## Calculated maximum zone-centre phonon frequency without LO shift, minimum optical phonon frequency and density of states near the Fermi level of crystals that contain vanadium

Listed below are the maximum zone-centre phonon frequency without LO shift, minimum optical phonon frequency and density of states near the Fermi level of 6 crystals that contain vanadium, each computed at the PBE level with VASP 6.6.1.

```
crystal          max. phonon at Γ, no LO shift (cm⁻¹)  min. optical phonon at Γ (cm⁻¹)  DOS within 0.2 eV of the Fermi level (states/eV per atom)
VRuSi2 (P4/mmm)                                363.82                            87.41                                                       0.84
CsV2P2 (I4/mmm)                                371.76                            60.92                                                       0.93
HfVN2 (P4/mmm)                                 538.39                           139.50                                                       0.71
V2CN (P4/mmm)                                  594.12                           202.38                                                       0.67
VWCN (Pmm2)                                    668.33                           234.11                                                       0.13
V2O5 (Cmmm)                                    699.31                          -562.22                                                       0.19
```

- Among these crystals, the density of states near the Fermi level reached its maximum of 0.93 states/eV per atom for CsV2P2 and its minimum of 0.13 states/eV per atom for VWCN.
- When the crystals were compared pairwise, the one with the higher maximum zone-centre phonon frequency without LO shift usually had the lower density of states near the Fermi level.
- An exception was CsV2P2, whose maximum zone-centre phonon frequency without LO shift of 371.76 cm⁻¹ exceeded the 363.82 cm⁻¹ of VRuSi2, while its density of states near the Fermi level of 0.93 states/eV per atom was higher than the 0.84 states/eV per atom of VRuSi2.

In the table, imaginary phonon frequencies were listed as negative numbers. Their presence showed that the structure was not stable in the form considered.